Densities of states near the Fermi level for a set of crystals that contain carbon

This table holds calculated densities of states near the Fermi level for 9 crystals that contain carbon. The calculations used PBEsol and were run in PySCF 2.15.1. All structures had first been relaxed using r2SCAN. Mean atomic masses are given from the formula and are not calculation results.

| crystal | DOS within 0.2 eV of the Fermi level (states/eV per atom) | mean atomic mass (u) |
|---|---|---|
| TaCrAlC (P-3m1) | 0.44 | 68.0 |
| BaAl2C2 (P-3m1) | 0.35 | 43.1 |
| WSi2C3 (P3m1) | 0.26 | 46.0 |
| NbSiC2 (P3m1) | 0.24 | 36.3 |
| MoC (WC type) | 0.21 | 54.0 |
| SnC (P3m1) | 0.21 | 65.4 |
| Si3C (P3m1) | 0.15 | 24.1 |
| SnC (R-3m) | 0.13 | 65.4 |
| Si3Ge3SnC (P3m1) | 0.06 | 54.1 |

For TaCrAlC the density of states near the Fermi level is 0.44 states/eV per atom, the highest value here. For Si3Ge3SnC it is 0.06 states/eV per atom, the lowest value. In this table the mean atomic mass and the density of states near the Fermi level show no clear relation.